We calculated the density and volume per atom of 8 crystals of three elements with RPBE in GPAW, and the table collects the results.

| crystal | density (g/cm³) | volume per atom (Å³) |
|---|---|---|
| Cd2TeSe (P3m1) | 5.3 | 34.091 |
| Ag2AuSb (P3m1) | 10.5 | 21.148 |
| BaMo2As2 (I4/mmm) | 6.9 | 23.074 |
| LaNi2Sn2 (I4/mmm) | 7.6 | 21.713 |
| Ta2NbC3 (I4/mmm) | 11.9 | 11.384 |
| Al5InSb6 (P3m1) | 4.3 | 31.884 |
| LaRu2P2 (I4/mmm) | 7.3 | 18.246 |
| MgNi3C (Pm-3m) | 6.2 | 11.414 |

The density and the volume per atom tend to move in opposite directions: a higher density usually means a smaller volume per atom. LaNi2Sn2 and MgNi3C go against this tendency: LaNi2Sn2 has the higher density (7.6 g/cm³ against 6.2 g/cm³), yet its volume per atom, 21.713 Å³, is larger than that of MgNi3C, 11.414 Å³. Although LaNi2Sn2 has the larger volume per atom, it is the denser of the two. The reason is its heavier atoms: their mean mass is 98.74 u, against 42.48 u for MgNi3C. Density is mean atomic mass over volume per atom, so the mass difference outweighs the volume difference. Of all entries, Ta2NbC3 has the highest density (11.9 g/cm³) and Al5InSb6 has the lowest (4.3 g/cm³).